Calculated elastic constant C11, bulk modulus and maximum atomic spin moment of crystals of four elements

For 6 crystals of four elements, we calculated the elastic constant C11, bulk modulus and maximum atomic spin moment with r2SCAN as implemented in the unnamed plane-wave code. These calculations do not establish that every crystal considered here can be made. Some are known only on paper.

\begin{tabular}{lrrrr}
\hline
crystal & structure & C11 (GPa) & bulk modulus (GPa) & max. spin moment of an atom (μB) \\
\hline
CaCoNiSn2 & I-4m2 & 125 & 74.5 & 1.417 \\
Gd4BiSbN4 & P4/mmm & 85 & 44.1 & 6.864 \\
ScFeBi2O6 & R3 & 203 & 96.6 & 3.869 \\
Ba2GaOsO6 & Fm-3m & 258 & 173.4 & 1.355 \\
Sr2FeRuO6 & Fm-3m & 296 & 170.3 & 3.854 \\
SrMnSeO6 & P312 & 264 & 119.5 & 2.591 \\
\hline
\end{tabular}

Sr2FeRuO6 shows the highest elastic constant C11, 296 GPa. At the other end, Gd4BiSbN4 has the lowest elastic constant C11, 85 GPa. Crystals with a higher elastic constant C11 tend to have a higher bulk modulus as well. Sr2FeRuO6 and Ba2GaOsO6 run against this tendency. Sr2FeRuO6 has the higher elastic constant C11 of the two (296 GPa against 258 GPa), yet its bulk modulus is lower (170.3 GPa against 173.4 GPa).